### Computed Fermi velocities of crystals that contain tungsten

This table collects calculated Fermi velocities for 11 crystals that contain tungsten. The method throughout is PBE+SOC, and the program is FLEUR. Before these calculations, the structures had been relaxed with another method, PBEsol. Unlike the other columns, the mean atomic mass was not calculated but simply taken from the formula.

| crystal | mean atomic mass (u) | mean Fermi velocity (×10⁵ m/s) |
|---|---|---|
| NbW2 (I4/mmm) | 153.5 | 7.893 |
| TaW3 (P4/mmm) | 183.1 | 7.740 |
| WMo3 (P2/m) | 117.9 | 7.085 |
| Nb3W (P2/m) | 115.6 | 4.714 |
| WGe2 (I4/mmm) | 109.7 | 4.540 |
| TaWC2 (P-3m1) | 97.2 | 4.294 |
| Ru3W (Pmmm) | 121.8 | 4.131 |
| TiAl2W (Pmmm) | 71.4 | 3.945 |
| TiW2 (CdI2 type) | 138.5 | 3.589 |
| WMoC2 (P-3m1) | 76.0 | 3.337 |
| Ti3W (P2/m) | 81.9 | 2.163 |

The highest Fermi velocity in the table belongs to NbW2 (7.893 ×10⁵ m/s). The lowest Fermi velocity belongs to Ti3W (2.163 ×10⁵ m/s). The Fermi velocity and the mean atomic mass tend to go together here. Where the Fermi velocity is higher, the mean atomic mass is mostly higher as well. Compare WGe2 with TiW2: the Fermi velocity of WGe2 is higher (4.540 ×10⁵ m/s against 3.589 ×10⁵ m/s), while its mean atomic mass is lower (109.7 u against 138.5 u). This runs against the tendency.